The table holds defect formation energy and maximum gap near the Fermi level for 16 point defects in crystals that contain phosphorus. The values come from PBEsol calculations run in Quantum ESPRESSO 7.5.

| crystal | crystal structure | defect | defect formation energy (eV) | max. gap near the Fermi level (eV) |
|---|---|---|---|---|
| Al2Ga3InP6 | Pmm2 | P vacancy (site 6 of 6), cell of 23 atoms | 3.36 | 0.353 |
| AlGa7P8 | P3m1 | Al-on-P antisite (site 1 of 8), cell of 48 atoms | 2.99 | 0.405 |
| AlGaIn2P4 | Pmm2 | Ga interstitial, cell of 33 atoms | 2.92 | 0.776 |
| AlGa2P3 | P3m1 | P-on-Ga antisite (site 1 of 2), cell of 24 atoms | 2.40 | 0.227 |
| Al2SbP | R3m | P-on-Al antisite (next to 3 P and 1 Sb), cell of 28 atoms | 2.32 | 0.367 |
| AlGa2AsP2 | Imm2 | As-on-Ga antisite (next to 4 P), cell of 30 atoms | 2.30 | 0.545 |
| Al2InAsP2 | Imm2 | As-on-In antisite, cell of 30 atoms | 1.63 | 0.438 |
| Sr3P2 | P-3m1 | H interstitial, cell of 31 atoms | 0.60 | 0.708 |
| Ga2AsP | Cmm2 | As-on-P antisite (site 2 of 2), cell of 32 atoms | 0.20 | 1.055 |
| Al2Ga4As3P3 | Pm | Al-on-Ga antisite (next to 2 As and 2 P), cell of 24 atoms | −0.30 | 1.139 |
| Al3GaAs2P2 | Cm | Al-on-Ga antisite, cell of 32 atoms | −0.31 | 1.316 |
| Ga4In2AsP5 | Pm | Ga-on-In antisite (next to 2 As and 2 P), cell of 24 atoms | −0.47 | 0.795 |
| AlGa2InP4 | P-4m2 | Ga-on-In antisite, cell of 32 atoms | −0.47 | 1.364 |
| GaInP2 | P3m1 | Ga-on-In antisite, cell of 36 atoms | −0.48 | 0.642 |
| InP | zinc blende | O interstitial, cell of 33 atoms | −1.28 | 0.570 |
| AlGaAsP | Pmm2 | O interstitial, cell of 33 atoms | −2.03 | 1.233 |

Of all entries, the P vacancy in Al2Ga3InP6 has the highest defect formation energy, at 3.36 eV, and the O interstitial in AlGaAsP the lowest, at −2.03 eV. As a rule, a larger maximum gap near the Fermi level goes with a lower defect formation energy, though not in every case. An exception: the As-on-P antisite in Ga2AsP, with maximum gap near the Fermi level 1.055 eV, has a defect formation energy of 0.20 eV, while the O interstitial in InP, with maximum gap near the Fermi level 0.570 eV, has −1.28 eV. So the As-on-P antisite in Ga2AsP has the larger maximum gap near the Fermi level, but its defect formation energy is higher. Averaged over the 11 crystals that contain aluminium, the defect formation energy is 1.35 eV. For the remaining crystals it is −0.29 eV.